## Computed effective hole mass, Poisson's ratio and bulk modulus of crystals of space group Cm that contain sulfur

Below are the effective hole mass, Poisson's ratio and bulk modulus of 9 crystals of space group Cm that contain sulfur, all calculated with rev-vdW-DF2 in VASP.

```
crystal    hole mass (mₑ)  Poisson's ratio  bulk modulus (GPa)
Al2SeS               0.47           0.2416                  23
Ga2SeS               0.34           0.2268                  25
GaIn3S4              0.24           0.2679                  30
In2SeS               0.30           0.2622                  31
Ga3InS4              0.33           0.2527                  32
GaInS2               0.40           0.2330                  33
W3Se5S               0.87           0.2146                  51
W3TeSe2S3            0.84           0.2206                  53
WSeS                 0.81           0.2166                  53
```

In terms of effective hole mass, the range runs from 0.24 mₑ for GaIn3S4 up to 0.87 mₑ for W3Se5S. There is a tendency for a larger effective hole mass to come with a lower Poisson's ratio. Al2SeS doesn't follow this. Its effective hole mass is larger than that of Ga2SeS (0.47 mₑ against 0.34 mₑ), yet its Poisson's ratio, 0.2416, is higher than the 0.2268 of Ga2SeS. With one element moving down its group, as in Al2SeS 0.47 mₑ, Ga2SeS 0.34 mₑ, In2SeS 0.30 mₑ, the effective hole mass falls throughout. Averaged over the 3 crystals that contain tungsten, the effective hole mass comes to 0.84 mₑ. For the rest it is 0.35 mₑ.